## Crystals that contain boron, calculated linear thermal expansion coefficient at 300 K, heat capacity at 300 K and volume per atom

Below are 9 crystals that contain boron with their linear thermal expansion coefficient at 300 K, heat capacity at 300 K and volume per atom. All values were calculated with PBEsol using VASP 6.6.1.

| crystal | structure | linear thermal expansion at 300 K (×10⁻⁶/K) | isobaric heat capacity at 300 K (J/(K·mol of atoms)) | volume per atom (Å³) |
|---|---|---|---|---|
| Al3BAs4 | R3m | 4.95 | 21.5 | 20.64 |
| Al2BAs3 | P3m1 | 4.49 | 21.2 | 19.82 |
| AlBSbN | R3m | 5.08 | 18.5 | 14.43 |
| LuZr2B6 | R-3m | 5.03 | 16.6 | 10.32 |
| Hf2VB6 | R-3m | 5.23 | 16.1 | 9.13 |
| TaNb2B6 | R-3m | 5.73 | 16.6 | 9.08 |
| TaMo2B6 | R-3m | 6.26 | 17.0 | 8.80 |
| HfAl3B8 | P6/mmm | 8.74 | 16.4 | 8.79 |
| Ti2AlB6 | R-3m | 5.84 | 15.1 | 8.38 |

Volume per atom and linear thermal expansion coefficient at 300 K tend to move in opposite directions in this table. Al3BAs4 goes against this: its volume per atom is larger than that of Al2BAs3 (20.64 Å³ against 19.82 Å³), yet its linear thermal expansion coefficient at 300 K is larger (4.95 ×10⁻⁶/K against 4.49 ×10⁻⁶/K). TaMo2B6 (volume per atom 8.80 Å³) and HfAl3B8 (volume per atom 8.79 Å³) are close in volume per atom but differ clearly in linear thermal expansion coefficient at 300 K, 6.26 ×10⁻⁶/K against 8.74 ×10⁻⁶/K.